We report the surface energy, density of states near the Fermi level and work function of 11 films that contain germanium. Every value results from a calculation with PBEsol in VASP.

```
crystal          crystal structure    film  surface energy (J/m²)  DOS within 0.2 eV of the Fermi level (states/eV per atom)  work function (eV)
CeNi2Ge2(100)               I4/mmm   8.2 Å                  1.594                                                       1.62                4.01
GdFe2Ge2(100)               I4/mmm   8.0 Å                  1.872                                                       0.81                4.21
NiPd2IrGe2(100)             P4/nmm   3.7 Å                  1.620                                                       0.72                4.97
Si3GeC2(100)                  Imm2   4.7 Å                  1.851                                                       0.55                5.21
GeP3(10-11)                   R-3m   5.1 Å                  0.476                                                       0.22                4.16
CdGeP2(11-20)                  R3m   6.0 Å                  0.515                                                       0.35                5.21
MoSiGe(110)                   C2/m   9.0 Å                  2.134                                                       0.53                4.94
GeSn(100)                     C2/m  16.1 Å                  0.544                                                       0.46                4.34
SiGe5C2(11-20)                P3m1   5.4 Å                  0.745                                                       0.43                4.74
CoCuSiGe(010)               Pmc2_1   5.7 Å                  1.694                                                       0.76                4.14
Ge3C(100)                    P-4m2  12.7 Å                  0.728                                                       0.16                4.43
```

MoSiGe(110) has the highest surface energy in the table (2.134 J/m²), and GeP3(10-11) has the lowest surface energy (0.476 J/m²). A higher surface energy mostly goes with a higher density of states near the Fermi level in this set. The trend does not hold for MoSiGe(110) and CeNi2Ge2(100). Although the surface energy of MoSiGe(110) is higher (2.134 J/m² against 1.594 J/m²), its density of states near the Fermi level is lower (0.53 states/eV per atom against 1.62 states/eV per atom).